The values in the following table are the formation energy, bulk modulus and volume per atom of 8 crystals of space group Cm. I obtained them from PET-OMat-S calculations carried out in UPET.

| crystal | formation energy (eV/atom) | bulk modulus (GPa) | volume per atom (Å³) |
|---|---|---|---|
| AlBSbAs | 0.1772 | 70 | 21.309 |
| CoIr2Ru | 0.0293 | 257 | 13.508 |
| MnCoPt2B2 | -0.1416 | 156 | 11.041 |
| Sb4Te5Se | -0.1495 | 13 | 34.441 |
| BaSrCd4Si4 | -0.1541 | 50 | 23.981 |
| TaNb2Al7Ni2 | -0.3024 | 134 | 15.242 |
| Al5GaAs3P3 | -0.5187 | 73 | 22.163 |
| Cd4TeSeS2 | -0.5697 | 45 | 29.474 |

A larger volume per atom mostly goes with a lower bulk modulus in this table. CoIr2Ru has a larger volume per atom than MnCoPt2B2 (13.508 Å³ against 11.041 Å³), yet its bulk modulus is higher: 257 GPa against 156 GPa.